### Films with (100) faces and their ionisation energy, band gap and electron affinity

The following table gives the ionisation energy, band gap and electron affinity for 15 films with (100) faces. Every entry is the result of an HSE06@PBE calculation performed with GPAW 26.7.0. The crystal structures used here had previously been relaxed with PBEsol.

| crystal | crystal structure | film | ionisation energy (eV) | band gap (eV) | electron affinity (eV) |
|---|---|---|---|---|---|
| HfGeO4(100) | Cmmm | 6.5 Å | 9.35 | 3.41 | 5.945 |
| Ga2InP3(100) | Imm2 | 7.9 Å | 5.74 | 1.97 | 3.764 |
| AlGa2P3(100) | Imm2 | 7.7 Å | 5.97 | 2.01 | 3.962 |
| CdPbSe2(100) | Pmn2_1 | 4.0 Å | 5.49 | 1.57 | 3.918 |
| SiGe(100) | Imm2 | 7.9 Å, H-capped | 4.98 | 1.88 | 3.091 |
| GeO2(100) | P4_2/mnm | 4.4 Å | 9.97 | 4.22 | 5.745 |
| BiSbSe3(100) | Pnma | 17.4 Å | 5.52 | 1.44 | 4.077 |
| YAgTe2(100) | P-42_1m | 3.5 Å | 5.47 | 1.83 | 3.636 |
| Ga3AsP2(100) | Imm2 | 3.9 Å | 5.89 | 2.44 | 3.452 |
| GaPO4(100) | I-4 | 9.9 Å | 9.87 | 5.14 | 4.731 |
| TeSe5(100) | C2 | 15.8 Å | 5.84 | 0.89 | 4.958 |
| SiO2(100) | – | 10 Å, O at the surface | 9.98 | 6.57 | 3.403 |
| MgSiN2(100) | Pna2_1 | 13.2 Å | 5.72 | 3.56 | 2.159 |
| ZrO2(100) | Pca2_1 | 5.3 Å | 8.55 | 5.65 | 2.895 |
| ZnSiN2(100) | Pna2_1 | 7.9 Å | 6.57 | 3.46 | 3.114 |

A higher ionisation energy goes, in most cases, with a larger band gap. A counterexample: AlGa2P3(100) (ionisation energy 5.97 eV, band gap 2.01 eV) and MgSiN2(100) (ionisation energy 5.72 eV, band gap 3.56 eV). The ionisation energy of AlGa2P3(100) is higher, yet its band gap is smaller. GeO2(100) and SiO2(100) have nearly the same ionisation energy, 9.97 eV and 9.98 eV, but clearly different band gaps: 4.22 eV and 6.57 eV.